The table lists the band gaps of 6 crystals that contain selenium, as calculated with HSE06 in VASP. All structures had been relaxed beforehand, with LDA. The mean atomic mass column is obtained from the formula alone, not from the calculations.

```
crystal       structure  band gap (eV)  mean atomic mass (u)
Li3PSe2S2          Fmm2            3.4                  34.2
Li2Se      antifluorite            3.8                  31.0
ZrTiSe4           I-4m2            0.0                  75.8
Cu2Se             Pn-3m            2.9                  68.7
Hg4Se3S           P-43m            0.2                 133.9
MnSe          NiAs type            0.0                  67.0
```

When the crystals are compared by band gap, those with the larger values are mostly found to have a lower mean atomic mass. This does not hold for every pair. Hg4Se3S has a larger band gap than MnSe (0.2 eV against 0.0 eV), but a higher mean atomic mass (133.9 u against 67.0 u).